Listed are 9 crystals that contain cobalt and their maximum atomic spin moment and degree of spin polarisation near the Fermi level. The calculations used revPBE and were carried out in SIESTA. Unlike the other columns, the mean atomic mass needs no calculation. The formula fixes it.

\begin{tabular}{lrrr}
\hline
crystal & max. spin moment of an atom (μB) & mean atomic mass (u) & degree of spin polarisation (\%) \\
\hline
CoCu2 (P-3m1) & 1.66 & 62.0 & 59 \\
TiAlCoPt (Pmmm) & 1.16 & 82.2 & 33 \\
CoNi3PdPt3 (P-4m2) & 2.04 & 115.8 & 63 \\
Al2Co2CuIr (P-4m2) & 1.67 & 71.3 & 62 \\
Sr2MnCoO5 (P4/mmm) & 3.17 & 41.0 & 71 \\
HfCo3P2 (P6/mmm) & 0.30 & 69.5 & 34 \\
HfAl2Co3 (P6/mmm) & 0.36 & 68.2 & 46 \\
Co4Si3Ge (Pm) & 0.43 & 49.1 & 25 \\
TiCo2Mo (Heusler) & 1.45 & 65.4 & 44 \\
\hline
\end{tabular}

In most pairs of crystals, the one with the higher degree of spin polarisation near the Fermi level also has the larger maximum atomic spin moment. HfCo3P2 and Co4Si3Ge go against this. Although HfCo3P2 has the higher degree of spin polarisation near the Fermi level of the two (34 % and 25 %), its maximum atomic spin moment of 0.30 μB is smaller than the 0.43 μB of Co4Si3Ge. At one end of the degree of spin polarisation near the Fermi level column stands Sr2MnCoO5 with 71 %. At the other end stands Co4Si3Ge with 25 %.